For each of 18 crystals of space group P3m1, the Young's modulus, formation energy, density and elastic constant C12 given in the table were obtained from SevenNet-0 calculations carried out with SevenNet 0.13.0.

| crystal | Young's modulus (GPa) | formation energy (eV/atom) | density (g/cm³) | C12 (GPa) |
|---|---|---|---|---|
| CoNiMoSi6 | 74 | -0.4270 | 5.080 | 155.39 |
| FeCo2Ni | 222 | 0.0688 | 9.324 | 141.45 |
| NiCuRh | 172 | 0.0488 | 9.862 | 159.65 |
| Si4GeSnC4 | 160 | 0.2209 | 4.354 | 93.68 |
| Ge11C | 51 | 0.2201 | 5.255 | 42.34 |
| Hg3TeS2 | 25 | -0.1267 | 7.269 | 31.02 |
| TaFe8W3 | 211 | -0.1786 | 13.208 | 183.30 |
| AlGa3In2As6 | 54 | -0.3142 | 4.937 | 38.41 |
| TiWC | 248 | -0.5578 | 10.399 | 142.51 |
| Al2CuPt | 61 | -0.2973 | 8.614 | 114.83 |
| In3TlP4 | 64 | -0.1036 | 5.152 | 37.86 |
| TaNbN2 | 134 | -0.7919 | 9.399 | 155.90 |
| AlGa3In2P6 | 75 | -0.3675 | 3.991 | 50.08 |
| Al3CoNiRh | 113 | -0.7940 | 6.681 | 138.12 |
| AlGa3In2Sb6 | 37 | -0.1284 | 5.146 | 31.61 |
| AlGa3In2N6 | 185 | -0.4051 | 5.882 | 119.86 |
| In2Au3SnBi3 | 21 | -0.1338 | 10.420 | 48.36 |
| HfSi2C3 | 157 | -0.2017 | 6.168 | 140.44 |

The data suggest a general tendency: where the elastic constant C12 is higher, the Young's modulus is usually higher too. One departure from the trend concerns CoNiMoSi6 and Si4GeSnC4. With 155.39 GPa against 93.68 GPa, CoNiMoSi6 has the higher elastic constant C12, but its Young's modulus (74 GPa) is lower than that of Si4GeSnC4 (160 GPa). With elastic constant C12 values of 142.51 GPa and 140.44 GPa, TiWC and HfSi2C3 are almost indistinguishable in this respect, whereas their Young's modulus values, 248 GPa and 157 GPa, are clearly distinct. Of the crystals in the table, 6 contain indium. Their elastic constant C12 averages 54.36 GPa, against 124.89 GPa for the others.

It should be kept in mind that such calculations do not show whether every one of these crystals can be synthesised. Some are known only on paper.